**Crystals of space group P-4m2 that contain antimony: minimum optical phonon frequency, maximum zone-centre phonon frequency without LO shift and lattice parameter a**

The table lists 16 crystals of space group P-4m2 that contain antimony together with their minimum optical phonon frequency, maximum zone-centre phonon frequency without LO shift and lattice parameter a, as calculated with SevenNet-l3i5 in SevenNet 0.13.0.

| crystal | min. optical phonon at Γ (cm⁻¹) | max. phonon at Γ, no LO shift (cm⁻¹) | a (Å) |
|---|---|---|---|
| In4Sb3As | 30.80 | 190 | 4.596 |
| GaTlSb2 | 30.71 | 179 | 4.562 |
| GaInSb2 | 42.13 | 178 | 4.545 |
| AlGaIn2Sb4 | 34.35 | 270 | 4.540 |
| In2SbAs | 39.46 | 189 | 4.514 |
| In2SbP | 56.01 | 303 | 4.436 |
| Ga4BiSb3 | 38.19 | 175 | 4.408 |
| GaAlSb2 | 62.03 | 270 | 4.389 |
| TiAlSb2 | 47.60 | 250 | 4.358 |
| In4Sb3N | 31.61 | 313 | 4.346 |
| In6SbAs2P3 | 37.24 | 318 | 4.336 |
| AlInSbP | 50.89 | 342 | 4.283 |
| Al2SbAs | 83.11 | 330 | 4.237 |
| AlGa3Sb2As2 | 53.85 | 323 | 4.220 |
| BiSbO4 | -185.76 | 570 | 3.683 |
| GaSbN2 | 125.32 | 559 | 3.418 |

The lattice parameter a is largest for In4Sb3As and smallest for GaSbN2, with values of 4.596 Å and 3.418 Å. As a rough rule here, the larger the lattice parameter a, the lower the maximum zone-centre phonon frequency without LO shift. The trend does not hold for In4Sb3As compared with Ga4BiSb3. With 4.596 Å against 4.408 Å, In4Sb3As has the larger lattice parameter a, but its maximum zone-centre phonon frequency without LO shift of 190 cm⁻¹ is higher than that of Ga4BiSb3, which is 175 cm⁻¹. If we take only the 8 crystals that contain indium, their mean lattice parameter a is 4.450 Å, while the rest of the table averages 4.159 Å. The phonon frequencies below follow the usual convention, with imaginary frequencies listed as negative numbers. A structure with any of these is not stable in this form.